## Calculated elastic constant C11, elastic constant C13 and minimum optical phonon frequency of crystals that contain yttrium

Here are the elastic constant C11, elastic constant C13 and minimum optical phonon frequency I calculated for 8 crystals that contain yttrium, using PET-MAD-S 1.6 as implemented in UPET.

| crystal | structure | C11 (GPa) | C13 (GPa) | min. optical phonon at Γ (cm⁻¹) |
|---|---|---|---|---|
| YB2 | P6/mmm | 316.82 | 53.5 | 323 |
| YHfRu2 | P4/mmm | 300.99 | 67.5 | 83 |
| YIn5N6 | P31m | 202.79 | 94.5 | 92 |
| YCd2Ge2 | P-3m1 | 117.99 | 42.0 | 67 |
| Y2TlAs3 | P-6m2 | 105.24 | 45.0 | 49 |
| CsY2AsC | P4mm | 69.94 | 9.0 | 47 |
| LiY6In | P-6m2 | 67.56 | 19.6 | -35 |
| Cs2YAgCl6 | P4/mmm | 62.38 | 7.2 | 29 |

The minimum optical phonon frequency follows the elastic constant C11 fairly well, in the sense that crystals whose elastic constant C11 is higher mostly have a higher minimum optical phonon frequency too. An example that does not follow the pattern is YHfRu2, whose elastic constant C11 of 300.99 GPa exceeds the 202.79 GPa of YIn5N6, while the minimum optical phonon frequency of YHfRu2 (83 cm⁻¹) is lower than that of YIn5N6 (92 cm⁻¹). Of all the crystals in the table, YB2 has the highest elastic constant C11, at 316.82 GPa, while Cs2YAgCl6 has the lowest, at 62.38 GPa. The phonon frequencies below follow the usual convention, so a negative value stands for an imaginary frequency. Any such value tells us the structure is not stable as it stands.